## The transverse speed of sound, elastic constant C33 and longitudinal speed of sound of crystals of two elements

Calculations with PBE+D3, run in CP2K, supply the transverse speed of sound, elastic constant C33 and longitudinal speed of sound of the 9 crystals of two elements in the table.

| crystal | structure | transverse speed of sound (km/s) | C33 (GPa) | longitudinal speed of sound (km/s) |
|---|---|---|---|---|
| BaLi2 | P6/mmm | 1.7 | 11 | 2.848 |
| P2Se3 | R-3m | 2.3 | 34 | 3.909 |
| SiPb3 | P3m1 | 1.2 | 53 | 2.381 |
| CdTe | wurtzite | 1.4 | 66 | 3.115 |
| HgTe | wurtzite | 1.2 | 66 | 2.638 |
| Ba2S3 | I4_1md | 1.8 | 75 | 3.594 |
| ZnO | wurtzite | 2.6 | 199 | 5.706 |
| SiC | wurtzite | 7.8 | 550 | 12.171 |
| SiC | P6_3mc | 7.8 | 552 | 12.196 |

A higher longitudinal speed of sound usually goes with a higher elastic constant C33, although the trend is not strict. P2Se3 and HgTe run against this trend: P2Se3 has the higher longitudinal speed of sound (3.909 km/s against 2.638 km/s), yet its elastic constant C33 is lower, 34 GPa against 66 GPa.

The 3 crystals that contain silicon have a mean elastic constant C33 of 385 GPa, the others one of 75 GPa. At the top of the range in elastic constant C33 stands SiC (P6_3mc) with 552 GPa. At the bottom stands BaLi2 with 11 GPa.